## Calculated mean nearest-neighbour distance and surface energy of films that contain antimony

Listed here are the mean nearest-neighbour distance and surface energy of 9 films that contain antimony, each value calculated with PBE in VASP.

```
crystal          crystal structure    film  mean nearest-neighbour distance (Å)  surface energy (J/m²)
FeSbO4(110)                 I4_1md   4.7 Å                               1.9192                    0.9
AlB2SbP2(11-20)               P3m1   5.4 Å                               2.0311                    0.8
Al4SbAs3(11-20)                R3m   8.3 Å                               2.4887                    0.6
Ba3Cd2Sb4(010)                C2/m   4.9 Å                               3.0397                    0.5
AlGa4Sb5(11-20)                R3m   6.6 Å                               2.6876                    0.5
GaSb(10-10)               wurtzite   7.6 Å                               2.6521                    0.4
PtSb(11-20)              NiAs type   4.2 Å                               2.6613                    0.4
Ba2Sb(100)                  I4/mmm  10.6 Å                               3.5230                    0.3
CdSnSb2(11-20)                 R3m   4.7 Å                               2.7875                    0.3
```

The surface energy and the mean nearest-neighbour distance tend to move in opposite directions, with some exceptions. The tendency does not hold for Ba3Cd2Sb4(010) and GaSb(10-10). The surface energy of Ba3Cd2Sb4(010) is higher (0.5 J/m² against 0.4 J/m²), but its mean nearest-neighbour distance (3.0397 Å) is larger than that of GaSb(10-10) (2.6521 Å).